Calculated density of states near the Fermi level and Fermi velocity of crystals that contain tin

Calculated values of density of states near the Fermi level and Fermi velocity for 10 crystals that contain tin follow. Method: MS2. Program: GPAW. Before these calculations, each structure was relaxed with PBE. Unlike the other columns, the mean atomic mass comes from the formula alone.

```
crystal             mean atomic mass (u)  DOS within 0.2 eV of the Fermi level (states/eV per atom)  mean Fermi velocity (×10⁵ m/s)
CdSnN2 (R3m)                        64.8                                                       0.16                           1.917
CdSnSeS (P4/mmm)                    85.5                                                       0.17                           7.149
GeSn2Pb (P3m1)                     129.3                                                       0.21                           4.109
SiSn (P-3m1)                        73.4                                                       0.24                           4.386
Ag3Sn (Cu3Au type)                 110.6                                                       0.31                          11.537
CuAuSn2 (P-3m1)                    124.5                                                       0.33                          11.156
PtSn2 (fluorite)                   144.2                                                       0.35                           8.887
BaSn (Cmcm)                        128.0                                                       0.37                           3.479
GeSn (Fmmm)                         95.7                                                       0.39                           9.021
Ti3Sn (Cu3Au type)                  65.6                                                       1.26                           1.867
```

- No clear link between mean atomic mass and density of states near the Fermi level appears here.
- Of these crystals, Ti3Sn has the highest density of states near the Fermi level, at 1.26 states/eV per atom, and CdSnN2 the lowest density of states near the Fermi level, at 0.16 states/eV per atom.
- CdSnN2 and Ti3Sn are close in mean atomic mass, at 64.8 u and 65.6 u, yet far apart in density of states near the Fermi level, at 0.16 states/eV per atom and 1.26 states/eV per atom.